Films with (0001) faces, calculated ionisation energy and surface energy

The following table contains calculated ionisation energy and surface energy for 11 films with (0001) faces. The calculations used r2SCAN as implemented in VASP 6.6.1.

| crystal | crystal structure | film | ionisation energy (eV) | surface energy (J/m²) |
|---|---|---|---|---|
| GaAs(0001) | R-3m | 6.7 Å | 4.741 | 0.741 |
| MgSiO3(0001) | R-3 | 9.1 Å | 5.204 | 1.252 |
| Sn3N4(0001) | P6_3/m | 5.2 Å | 5.816 | 1.854 |
| MgTiO3(0001) | R-3 | 13.9 Å | 6.011 | 1.221 |
| ScInO3(0001) | R-3 | 14.3 Å | 6.355 | 1.367 |
| TiZnO3(0001) | R-3 | 13.8 Å | 6.590 | 0.739 |
| In2O3(0001) | R-3c | 7.4 Å | 6.731 | 1.290 |
| LuOF(0001) | R-3m | 18.6 Å | 6.759 | 1.196 |
| Lu2S3(0001) | R-3c | 9.0 Å | 7.429 | 0.311 |
| SnO2(0001) | P3_221 | 10.4 Å | 7.671 | 0.689 |
| SiO2(0001) | P3_221 | 5.5 Å | 8.595 | 2.581 |

The surface energy is highest for SiO2(0001), at 2.581 J/m², and lowest for Lu2S3(0001), at 0.311 J/m². Among the crystals listed, the ionisation energy gives no clear indication of the surface energy.